**Data for films with (10-10) faces: calculated ionisation energy, electron affinity and minimum direct gap**

The table below lists the ionisation energy, electron affinity and minimum direct gap of 16 films with (10-10) faces. All values were calculated with PBE in GPAW. The crystal structures were relaxed beforehand with PBEsol, a different method from the one used for the values here.

| crystal | crystal structure | film | ionisation energy (eV) | electron affinity (eV) | minimum direct gap (eV) |
|---|---|---|---|---|---|
| Ge(10-10) | P6_3/mmc | 10.4 Å, H-capped | 4.19 | 3.370 | 0.83 |
| PbSnS2(10-10) | R-3m | 5.9 Å | 4.28 | 3.812 | 0.50 |
| InN(10-10) | wurtzite | 9.2 Å | 5.08 | 4.747 | 0.33 |
| CdSe(10-10) | wurtzite | 14.9 Å | 5.65 | 4.581 | 1.07 |
| SiC(10-10) | wurtzite | 8.0 Å, H-capped | 4.89 | 1.789 | 3.22 |
| Ga2InN3(10-10) | – | 8 Å, In at the surface | 4.76 | 4.417 | 0.35 |
| NaSnSb(10-10) | P6_3mc | 3.7 Å | 4.51 | 3.940 | 0.78 |
| Zn3Te2O(10-10) | – | 11 Å, O at the surface | 5.00 | 4.327 | 0.67 |
| WTeO6(10-10) | R-3 | 7.3 Å | 7.67 | 6.813 | 0.86 |
| Al3In3SbAs3P2(10-10) | P31m | 12.4 Å | 4.97 | 3.805 | 1.30 |
| CdTe(10-10) | wurtzite | 7.9 Å | 5.26 | 3.746 | 1.51 |
| Cd3Se2S(10-10) | – | 11 Å, S at the surface | 5.90 | 4.560 | 1.34 |
| GaInS3(10-10) | R32 | 3.7 Å | 6.28 | 4.375 | 1.90 |
| AlP(10-10) | wurtzite | 10.0 Å | 5.71 | 3.897 | 1.94 |
| ZnO(10-10) | wurtzite | 11.2 Å | 5.78 | 4.864 | 0.91 |
| Al5InSeC3S2(10-10) | – | 10 Å, In at the surface | 4.43 | 3.528 | 0.95 |

The ionisation energy ranges from 4.19 eV for Ge(10-10) to 7.67 eV for WTeO6(10-10). The electron affinity and the ionisation energy tend to go together here. Where the electron affinity is larger, the ionisation energy is mostly higher as well. One exception is Ga2InN3(10-10). Its electron affinity is larger than that of CdTe(10-10) (4.417 eV against 3.746 eV), yet its ionisation energy is lower (4.76 eV against 5.26 eV). The same departure from the tendency also appears for PbSnS2(10-10) and SiC(10-10): the electron affinity of PbSnS2(10-10) is larger (3.812 eV versus 1.789 eV), but its ionisation energy is lower, at 4.28 eV compared with 4.89 eV. A similar electron affinity does not guarantee a similar ionisation energy. For Ga2InN3(10-10) and GaInS3(10-10) the electron affinity is 4.417 eV and 4.375 eV, while the ionisation energy is 4.76 eV and 6.28 eV.